### Calculated elastic constant C11, longitudinal speed of sound and Debye temperature of crystals that contain antimony

The table lists 9 crystals that contain antimony together with their elastic constant C11, longitudinal speed of sound and Debye temperature. All values were calculated with PET-MAD-S 1.6 in UPET 0.3.1.

```
crystal       structure  C11 (GPa)  longitudinal speed of sound (km/s)  elastic Debye temperature (K)
Ga4Sb2AsP         P-42m       91.2                                4.53                            298
Al5Sb3P2            R3m      104.6                                5.32                            335
Al2GaInSb4         P3m1       87.1                                4.11                            243
Al8Sb3As2P3        P3m1      113.2                                5.66                            365
GaInSbAs           P3m1       93.0                                4.04                            246
Al5SbAsP3           R3m      126.7                                6.29                            418
Ga2In2BiSbP2       P3m1       67.7                                3.65                            210
Nb6BiSb            Pm-3      280.0                                5.13                            359
GaIn6Sb2As5         R3m       86.3                                3.88                            224
```

The highest Debye temperature in the table belongs to Al5SbAsP3, at 418 K. The lowest belongs to Ga2In2BiSbP2, at 210 K. There is a general trend between the longitudinal speed of sound and the Debye temperature. It is not strict, but a higher longitudinal speed of sound mostly means a higher Debye temperature. An exception to the trend: Al5Sb3P2 has a higher longitudinal speed of sound than Nb6BiSb (5.32 km/s against 5.13 km/s), but a lower Debye temperature (335 K against 359 K). Consider only the 5 crystals that contain gallium. Their mean Debye temperature comes to 244 K. The remaining crystals give a mean of 369 K.